Calculated outward shift of the neighbours and maximum shift of a host atom of point defects in crystals that contain boron

We collect here the outward shift of the neighbours and maximum shift of a host atom of 8 point defects in crystals that contain boron. PET-OMat-S+D3(BJ) calculations in UPET provide every value.

| crystal | crystal structure | defect | mean outward shift of neighbours (Å) | max. shift of a host atom (Å) |
|---|---|---|---|---|
| BAs | zinc blende | B-on-As antisite, cell of 54 atoms | -0.25 | 0.2 |
| Al2InBP4 | P3m1 | Al vacancy (site 1 of 2), cell of 31 atoms | -0.24 | 0.3 |
| AlB2P3 | P3m1 | B-on-P antisite (next to 4 B), cell of 24 atoms | -0.14 | 0.2 |
| BAsO4 | I-4 | B vacancy, cell of 29 atoms | -0.10 | 0.7 |
| BN | – | N-on-B antisite, sheet, cell of 32 atoms | -0.05 | 0.1 |
| AlBPN | P-6m2 | N vacancy, cell of 35 atoms | 0.00 | 0.1 |
| SrB6 | Pm-3m | B vacancy, cell of 55 atoms | 0.04 | 0.1 |
| AlBN2 | P3m1 | B-on-N antisite (next to 1 Al and 3 B), cell of 36 atoms | 0.07 | 0.1 |

As a rule, the crystals with the larger outward shift of the neighbours show the smaller maximum shift of a host atom. One exception involves the B vacancy in BAsO4 and the B-on-As antisite in BAs. Although the B vacancy in BAsO4 has the larger outward shift of the neighbours, with -0.10 Å against -0.25 Å, its maximum shift of a host atom of 0.7 Å is larger than that of the B-on-As antisite in BAs, 0.2 Å. Averaged over the 3 crystals that contain nitrogen, the outward shift of the neighbours comes to 0.01 Å, compared with -0.14 Å for the rest.